## Table: minimum direct gaps of crystals of three elements

We look at 8 crystals of three elements. Their minimum direct gaps were calculated with r2SCAN0. The code was VASP 6.6.1. The atomic positions and cells were first relaxed with HSE06. Note on the mass column: it is taken from the formula, not from the calculations.

```
crystal          mean atomic mass (u)  minimum direct gap (eV)
GaAgTe2 (I-42d)                   108                      2.0
SrZrN2 (R-3m)                      52                      2.6
MgSiAs2 (I-42d)                    51                      2.7
InCuTe2 (I-42d)                   108                      1.8
GeSiC2 (P3m1)                      31                      5.3
HfSiO4 (F-43m)                     45                      7.4
ScB3N4 (P-43m)                     17                      5.8
LiTaO3 (R3c)                       47                      6.4
```

The largest minimum direct gap in the table belongs to HfSiO4. The smallest belongs to InCuTe2. Crystals with a larger minimum direct gap mostly have a lower mean atomic mass. Compare HfSiO4 with ScB3N4. HfSiO4 has the larger minimum direct gap: 7.4 eV against 5.8 eV. Its mean atomic mass is higher, though: 45 u against 17 u.